**Density of states near the Fermi level and Fermi velocity of elemental crystals**

Using GPAW with PBEsol+SOC, the density of states near the Fermi level and Fermi velocity were calculated for 9 elemental crystals, and the results are collected in the table below. For the relaxation of the crystal structures, PBEsol was used, a different method from the one behind these values.

```
crystal,structure,DOS within 0.2 eV of the Fermi level (states/eV per atom),mean Fermi velocity (×10⁵ m/s)
Ce,hcp,2.9,2.42
Y,hcp,1.9,2.63
Pt,hcp,1.6,3.62
Ir,hcp,1.2,4.99
Ta,bcc,1.4,5.92
Rh,fcc,1.3,6.02
Ru,hcp,0.8,6.96
Zn,hcp,0.2,14.52
In,I4/mmm,0.4,15.04
```

On the whole, the Fermi velocity tends to be lower where the density of states near the Fermi level is higher. Ta departs from this tendency: its density of states near the Fermi level is higher than that of Ir (1.4 states/eV per atom against 1.2 states/eV per atom), yet its Fermi velocity is higher (5.92 ×10⁵ m/s against 4.99 ×10⁵ m/s). The highest density of states near the Fermi level is found for Ce and the lowest for Zn, with values of 2.9 states/eV per atom and 0.2 states/eV per atom.